A table of substitution energy, change in volume per atom and distance to the site's neighbours for point defects in crystals that contain nitrogen

This table gathers substitution energy, change in volume per atom and distance to the site's neighbours for 10 point defects in crystals that contain nitrogen. All of them came from MACE-MPA-0 calculations run in MACE 0.3.16.

| crystal | crystal structure | defect | substitution energy (eV) | change in volume (%) | mean distance to neighbours (Å) |
|---|---|---|---|---|---|
| KCSN | Pbcm | O-doped, cell of 32 atoms | −2.042 | 0.091 | 1.18 |
| AlInSbN | R3m | C-doped, cell of 28 atoms | 1.765 | −0.008 | 1.97 |
| Al2GaN3 | C222 | O-doped, cell of 24 atoms | −2.084 | 1.545 | 2.04 |
| InAlN2 | P3m1 | C-doped, cell of 36 atoms | 2.849 | 0.703 | 2.07 |
| Al5GaAs2N4 | P3m1 | O-doped, cell of 48 atoms | −1.272 | 0.711 | 2.07 |
| ScTi3N4 | Pm-3m | Al-doped, cell of 32 atoms | 1.774 | −0.459 | 2.09 |
| TiHgN2 | P3m1 | O-doped, cell of 36 atoms | −2.951 | 0.463 | 2.21 |
| ZrN | rock salt | C-doped, cell of 32 atoms | 1.222 | 0.270 | 2.29 |
| ZrHfCN | R3m | O-doped, cell of 28 atoms | −3.450 | −0.329 | 2.38 |
| Sc5AlN6 | P2/m | Se-doped, cell of 24 atoms | 3.043 | 9.784 | 2.51 |

Knowing the change in volume per atom of a crystal here said little about its substitution energy. No crystal in the table exceeded the substitution energy of Se-doped Sc5AlN6, which came to 3.043 eV, and none fell below the −3.450 eV of O-doped ZrHfCN.

The defects were neutral, and their energies referred to atoms exchanged with the pure elements.